# Crystals that contain indium: band gaps

For 10 crystals that contain indium, band gaps were computed at the PBEsol level with VASP, as listed below. Before the calculations, each structure was relaxed using PBE. Mean atomic mass needs no calculation. The formula fixes it.

```
crystal            band gap (eV)  mean atomic mass (u)
AlInBiP (P3m1)              0.00                  95.4
AlGaIn2As4 (Pm)             0.00                  78.3
Cr4InCuS8 (F-43m)           0.00                  45.9
In3CuAu2 (P-3m1)            0.00                 133.7
InMo3Se3 (P6_3/m)           0.00                  91.4
GaIn2BP4 (Pm)               0.18                  54.3
InCuO2 (R-3m)               0.23                  52.6
Sc2InN3 (I4/mmm)            0.49                  41.1
Sc2Al2InN5 (Cm)             1.58                  32.9
NbInO4 (P2_1/c)             2.26                  45.3
```

The band gap and the mean atomic mass tend to move in opposite directions across the table. The trend breaks for GaIn2BP4 and Cr4InCuS8. Although the band gap of GaIn2BP4 is larger, at 0.18 eV against 0.00 eV, its mean atomic mass of 54.3 u is higher than the 45.9 u of Cr4InCuS8.